Listed below are 18 crystals that contain zinc with their minimum optical phonon frequency, Debye temperature, elastic constant C12 and elastic constant C13. The values were calculated in SIESTA 5.4.2 at the PBEsol level.

```
crystal      structure  min. optical phonon at Γ (cm⁻¹)  elastic Debye temperature (K)  C12 (GPa)  C13 (GPa)
ZnAu3             R-3m                             46.4                          183.4        141     123.87
ZnPdPb2O6           R3                             84.8                          287.7        122      74.46
MgZn2CdO4         P3m1                             47.2                          335.9        120     106.45
SrZnAu5          I-4m2                             33.8                          184.2        120      78.72
ZnCoSeO           P3m1                             39.6                          217.7         73      67.27
ZnPbS2            R-3m                             76.1                          264.7         65      65.06
ZnHg2S3           P3m1                             23.3                          182.4         61      59.99
ZnCd3SeS3          R3m                             42.0                          221.4         56      52.44
Zn4TeS3           P3m1                             38.3                          280.1         53      42.35
ZnCdSeS           P3m1                             37.9                          217.6         49      42.27
MgZnSe2         P4/mmm                             57.3                          357.3         48      36.88
LaZnSi        P6_3/mmc                            112.6                          391.5         47      49.86
Zn2TeS            P3m1                             52.1                          253.5         46      40.44
ZnAlAsS            R3m                             65.9                          363.5         46      38.97
ZnHgSe2         P6_3mc                             20.9                          175.6         43      40.01
ZnCd3Te2Se2       P3m1                             20.1                          164.2         40      35.65
Zn2Cd3TeS4       I-4m2                             26.7                          221.8         39      55.68
CaZn2SbAs         P3m1                             71.4                          282.8         37      33.40
```

The calculated Debye temperature was highest for LaZnSi (391.5 K) and lowest for ZnCd3Te2Se2 (164.2 K). The Debye temperature tended to follow the minimum optical phonon frequency. Crystals whose minimum optical phonon frequency was higher generally showed a higher Debye temperature. The tendency did not hold for ZnAu3 and Zn2Cd3TeS4. ZnAu3 had a minimum optical phonon frequency of 46.4 cm⁻¹ and a Debye temperature of 183.4 K, while Zn2Cd3TeS4 had 26.7 cm⁻¹ and 221.8 K, so the higher minimum optical phonon frequency came with the lower Debye temperature. A further exception was found for ZnPbS2 and MgZn2CdO4: ZnPbS2 had the higher minimum optical phonon frequency (76.1 cm⁻¹ against 47.2 cm⁻¹), yet its Debye temperature was lower than that of MgZn2CdO4 (264.7 K against 335.9 K). ZnAu3 and MgZn2CdO4 had nearly the same minimum optical phonon frequency, 46.4 cm⁻¹ and 47.2 cm⁻¹, but clearly different Debye temperatures, 183.4 K and 335.9 K.